# Shear modulus, minimum optical phonon frequency and volume per atom in a set of crystals that contain cobalt

For 15 crystals that contain cobalt, the shear modulus, minimum optical phonon frequency and volume per atom given below were calculated with MACE-MPA-0 using MACE.

```
crystal              shear modulus (GPa)  min. optical phonon at Γ (cm⁻¹)  volume per atom (Å³)
FeCoNi9Pt (P4mm)                  100.09                             92.2                11.474
FeCoNi5Pd (P4/mmm)                 99.94                            134.3                11.704
Fe2Co2Ni7Cu (P-4m2)                96.31                            109.7                11.193
CoRuSi2 (P4/mmm)                   88.17                            121.2                11.622
Fe4Co3Ni (P4/mmm)                  87.71                            129.4                11.696
Ti2CoNiSi2 (Amm2)                  82.23                            107.8                13.053
Al4CoPtRh2 (Cmmm)                  76.02                             92.6                13.325
MnFeCoPt (P4mm)                    63.90                            111.1                13.245
CoNi6PtSi4 (Pm)                    62.96                             80.3                11.414
MnFeCoS4 (Imma)                    49.28                             92.3                15.055
MgZn4CoO6 (P3m1)                   40.83                             52.5                12.337
CdCo7O8 (P3m1)                     39.70                             33.9                12.880
CoPd5C2 (C2)                       33.74                             55.3                12.938
CoNiRu2Si8 (R3m)                   19.91                             56.1                14.158
La7Co3 (P6_3mc)                    14.83                             12.2                27.835
```

Of all entries, FeCoNi9Pt has the highest shear modulus (100.09 GPa) and La7Co3 has the lowest (14.83 GPa). The shear modulus and the minimum optical phonon frequency tend to rise together: a higher shear modulus usually means a higher minimum optical phonon frequency. The tendency does not hold for FeCoNi9Pt and MnFeCoPt. Although FeCoNi9Pt has the higher shear modulus, 100.09 GPa compared with 63.90 GPa, its minimum optical phonon frequency of 92.2 cm⁻¹ is lower than the 111.1 cm⁻¹ of MnFeCoPt. The 6 crystals that contain iron have a mean shear modulus of 82.87 GPa, the others one of 50.93 GPa.